We calculated the transverse speed of sound, density of states near the Fermi level and longitudinal speed of sound of 15 crystals of space group Cmmm. The method was PBEsol, and the runs were done in VASP 6.6.1.

```
crystal   transverse speed of sound (km/s)  DOS within 0.2 eV of the Fermi level (states/eV per atom)  longitudinal speed of sound (km/s)
AuPd3                                 1.86                                                      1.490                                4.30
ZrW                                   1.98                                                      1.190                                4.41
Al4RuMo                               2.82                                                      0.910                                6.14
ZnPd3                                 2.29                                                      0.839                                4.85
Al2CoNi                               3.53                                                      0.632                                6.79
NbMo                                  2.94                                                      0.603                                6.01
TiAl3                                 4.20                                                      0.550                                7.40
VMo3                                  3.39                                                      0.548                                6.53
Sn                                    1.39                                                      0.546                                3.21
NbMo3                                 3.31                                                      0.501                                6.34
Al3Ni2Ru                              3.40                                                      0.456                                6.57
AuSn                                  0.64                                                      0.438                                2.82
Al3In                                 1.98                                                      0.401                                4.51
Al3Ga                                 2.36                                                      0.389                                5.21
Al3Cu                                 3.27                                                      0.349                                6.24
```

Put the transverse speed of sound next to the longitudinal speed of sound. Where the transverse speed of sound is higher, the longitudinal speed of sound is mostly higher as well. NbMo and Al4RuMo break the pattern. The transverse speed of sound of NbMo is higher: 2.94 km/s against 2.82 km/s. But its longitudinal speed of sound is lower: 6.01 km/s against 6.14 km/s. 7 of the crystals contain aluminium. Their average longitudinal speed of sound comes to 6.12 km/s. The other crystals average 4.81 km/s. TiAl3 has the highest longitudinal speed of sound here, 7.40 km/s. AuSn has the lowest, 2.82 km/s.